## On the maximum zone-centre phonon frequency without LO shift and transverse speed of sound of crystals of three elements

The table below lists the maximum zone-centre phonon frequency without LO shift and transverse speed of sound of 8 crystals of three elements. All values were calculated with AM05 using SIESTA.

| crystal | max. phonon at Γ, no LO shift (cm⁻¹) | transverse speed of sound (km/s) |
|---|---|---|
| MoSiAs (P4/nmm) | 465.1 | 3.546 |
| SnSiO4 (F-43m) | 1054.9 | 2.531 |
| Mg3ZnSe4 (P-43m) | 319.1 | 2.237 |
| Ga2CdO4 (I-4) | 695.9 | 2.178 |
| BaClF (P4/nmm) | 286.0 | 2.117 |
| Cu2PbS2 (I4/mmm) | 297.3 | 1.920 |
| Hg3SeS2 (Imm2) | 305.2 | 1.569 |
| Hg4Se3S (P3m1) | 258.0 | 1.278 |

The maximum zone-centre phonon frequency without LO shift and the transverse speed of sound are broadly related in the same sense, a higher maximum zone-centre phonon frequency without LO shift usually going with a higher transverse speed of sound. An exception is provided by Hg3SeS2 and BaClF. The maximum zone-centre phonon frequency without LO shift is higher for Hg3SeS2, at 305.2 cm⁻¹ compared with 286.0 cm⁻¹, yet the transverse speed of sound of Hg3SeS2 is lower, at 1.569 km/s compared with 2.117 km/s. The values of the transverse speed of sound extend from 1.278 km/s, obtained for Hg4Se3S, up to 3.546 km/s, obtained for MoSiAs. When the 3 crystals that contain sulfur are taken separately, their transverse speeds of sound average 1.589 km/s. The other crystals average 2.522 km/s.